# Computed elastic constant C11, elastic constant C33 and volume per atom across crystals that contain copper

What follows is a table of elastic constant C11, elastic constant C33 and volume per atom for 7 crystals that contain copper, computed with PET-OMAD-S in UPET.

| crystal | C11 (GPa) | C33 (GPa) | volume per atom (Å³) |
|---|---|---|---|
| Ca4Cu2PbBi (R-3m) | 71.2 | 60 | 25.336 |
| Cu2AgSn (P-6m2) | 95.2 | 144 | 17.277 |
| MgCu3 (R-3m) | 155.2 | 207 | 13.165 |
| CuAsN2 (I-42d) | 215.6 | 213 | 11.172 |
| CuInS2 (R-3m) | 73.8 | 218 | 22.418 |
| AlCuIr2 (P4/mmm) | 396.2 | 313 | 12.971 |
| CuIr (WC type) | 439.6 | 383 | 12.964 |

Crystals with a higher elastic constant C11 mostly have a smaller volume per atom, though not in every case. Against the tendency, AlCuIr2 and CuAsN2 stand the other way round in volume per atom: AlCuIr2 has the higher elastic constant C11 (396.2 GPa vs. 215.6 GPa), but a volume per atom of 12.971 Å³, which is larger than 11.172 Å³. For CuAsN2 the volume per atom is 11.172 Å³, the smallest in the set, whereas Ca4Cu2PbBi reaches 25.336 Å³, the largest.